### Calculated longitudinal speed of sound, density and bulk modulus: crystals that contain aluminium

This table covers 8 crystals that contain aluminium. For each crystal it gives longitudinal speed of sound, density and bulk modulus, as calculated with MACE-MPA-0 in MACE 0.3.16.

| crystal | longitudinal speed of sound (km/s) | density (g/cm³) | bulk modulus (GPa) |
|---|---|---|---|
| Al2InBAs4 (Cm) | 4.9 | 4.394 | 66.55 |
| AlBSbAs (Pm) | 4.9 | 4.651 | 74.83 |
| BaSrAl7Ga (Cm) | 5.1 | 3.535 | 53.79 |
| Hf5Al2C3 (R-3m) | 5.5 | 10.322 | 163.21 |
| Al8Cu3Ru (C2) | 6.0 | 4.639 | 113.43 |
| NbAlCoRh (P4mm) | 6.2 | 8.356 | 202.24 |
| Ti3Al2Mo3C4 (P3m1) | 7.8 | 5.986 | 201.77 |
| AlGaO3 (R32) | 8.6 | 5.149 | 223.38 |

The longitudinal speed of sound and the bulk modulus tend to rise together in this table. Compare BaSrAl7Ga with AlBSbAs. The longitudinal speed of sound of BaSrAl7Ga is higher: 5.1 km/s against 4.9 km/s. The bulk modulus of BaSrAl7Ga is lower: 53.79 GPa against 74.83 GPa.